Using r2SCAN in VASP 6.6.1, we obtain the volume per atom, melting point, effective hole mass and Debye temperature of 6 crystals with the rock-salt structure. The table below lists the results. Melting points come from a machine-learned potential, with a correction to r2SCAN.

| crystal | volume per atom (Å³) | melting point (K) | hole mass (mₑ) | elastic Debye temperature (K) |
|---|---|---|---|---|
| CaO | 13.88 | 2968.6 | 0.9 | 678.03 |
| CaS | 23.16 | 2678.6 | 0.5 | 475.78 |
| AgBr | 24.18 | 434.9 | 0.6 | 145.19 |
| CaSe | 26.24 | 2503.3 | 0.4 | 346.29 |
| PbS | 26.66 | 1327.6 | 0.2 | 234.80 |
| BaTe | 44.49 | 2121.4 | 0.4 | 178.33 |

CaO has the highest Debye temperature in the table, 678.03 K, and AgBr has the lowest, 145.19 K. Crystals with a higher Debye temperature tend to have a higher melting point as well, though the relation is not strict. An exception is PbS: its Debye temperature of 234.80 K is higher than that of BaTe (178.33 K), while its melting point of 1327.6 K is lower than that of BaTe (2121.4 K).